Films with (110) faces and their calculated minimum direct gap, ionisation energy and electron affinity

For this part of the work we calculated the minimum direct gap, ionisation energy and electron affinity of 11 films with (110) faces, using PBE+D3(BJ) as implemented in Quantum ESPRESSO, and the results are collected in the table below. The structures used here were relaxed beforehand with PBE.

| crystal | crystal structure | film | minimum direct gap (eV) | ionisation energy (eV) | electron affinity (eV) |
|---|---|---|---|---|---|
| Sn2H(110) | – | 9 Å, H-capped, H at the surface | 0.28 | 4.57 | 4.3 |
| Na2Ag4Te3(110) | – | 8 Å, Ag at the surface | 0.43 | 5.26 | 4.9 |
| CdO(110) | zinc blende | 3.6 Å | 1.05 | 5.70 | 4.6 |
| Ge2N2O(110) | – | 9 Å, N at the surface | 1.87 | 6.81 | 5.1 |
| MgO(110) | rock salt | 6.0 Å | 1.97 | 4.75 | 2.8 |
| Na2Li4Te3(110) | – | 8 Å, Li at the surface | 2.24 | 4.99 | 2.9 |
| SiC(110) | zinc blende | 4.6 Å, H-capped | 2.87 | 5.24 | 2.5 |
| Mg2SO(110) | P4/mmm | 19.4 Å | 3.06 | 5.55 | 2.5 |
| RbNaHI(110) | P4mm | 12.3 Å | 3.26 | 4.69 | 1.6 |
| CsI(110) | CsCl type | 16.5 Å | 3.35 | 4.95 | 1.6 |
| NaCl(110) | rock salt | 16.1 Å | 4.32 | 6.28 | 2.0 |

Looking across the table, the minimum direct gap and the electron affinity mostly move in opposite directions, so that a larger minimum direct gap usually comes with a smaller electron affinity. The comparison between Ge2N2O(110) and Sn2H(110) runs the other way. Although the minimum direct gap of Ge2N2O(110) is larger, at 1.87 eV against 0.28 eV, its electron affinity is larger, at 5.1 eV against 4.3 eV. The largest minimum direct gap in the table belongs to NaCl(110) (4.32 eV), and the smallest to Sn2H(110) (0.28 eV).